A table of gap between filled and empty levels, maximum shift of a host atom and outward shift of the neighbours for tungsten vacancies

The table below lists the gap between filled and empty levels, maximum shift of a host atom and outward shift of the neighbours of 9 tungsten vacancies, all calculated with r2SCAN in the unnamed plane-wave code.

```
crystal	crystal structure	defect	gap between filled and empty levels (eV)	max. shift of a host atom (Å)	mean outward shift of neighbours (Å)
WSi2	P6_222	W vacancy, cell of 26 atoms	0.0	0.12	-0.056
WMo2Si6	C222	W vacancy, cell of 35 atoms	0.0	0.12	-0.074
MgZnW2O8	P2	W vacancy (site 2 of 2), cell of 23 atoms	0.0	0.40	0.194
W2MoSeS5	–	W vacancy (next to 5 S and 1 Se), sheet, cell of 26 atoms	0.2	0.23	0.035
WSeS	–	W vacancy, sheet, cell of 35 atoms	0.3	0.13	0.053
GaCuW2O8	P2	W vacancy (6-fold site), cell of 23 atoms	0.3	0.36	0.190
K2WO4	C2/m	W vacancy, cell of 27 atoms	2.4	1.25	-0.599
NaInW2O8	P2	W vacancy (4-fold site), cell of 23 atoms	3.2	1.19	-0.197
SrW2O6	C2/m	W vacancy, cell of 26 atoms	4.0	0.46	0.137
```

The outward shift of the neighbours is largest for the W vacancy in MgZnW2O8, at 0.194 Å, and smallest for the W vacancy in K2WO4, at -0.599 Å. Sorting the crystals by outward shift of the neighbours leaves the gap between filled and empty levels scattered, so within this table the two are not clearly related.